Data brief: distance to the site's neighbours and change in volume per atom of point defects in crystals that contain gold

Using VASP 6.6.1, PBEsol calculations were carried out for 9 point defects in crystals that contain gold. The table holds their calculated distance to the site's neighbours and change in volume per atom.

```
crystal,crystal structure,defect,mean distance to neighbours (Å),change in volume (%)
Au3Pt4,R-3m,25% Pd,2.7902,-0.38
InAu2Bi,P-6m2,"Cd-doped, cell of 32 atoms",2.8928,-0.30
AgAu3,Cu3Au type,"Mg-doped, cell of 32 atoms",2.8660,-0.03
TiAu4,I4/m,"Ag-doped, cell of 30 atoms",2.8596,-0.06
LiAu3,Cu3Au type,12.5% Pd,2.8417,0.77
CuAu3,Cmmm,25% Pt,2.8315,1.25
Ag3Au3Sn2,P-6m2,25% Bi,3.0193,2.24
Au2P3,C2/m,8.33% As,2.3834,1.35
BeAu,P2_13,"In-doped, cell of 32 atoms",2.6956,1.19
```

The largest distance to the site's neighbours in the table belonged to Ag3Au3Sn2 with 25% Bi (3.0193 Å), the smallest to Au2P3 with 8.33% As (2.3834 Å). The change in volume per atom and the distance to the site's neighbours showed no evident connection across these crystals.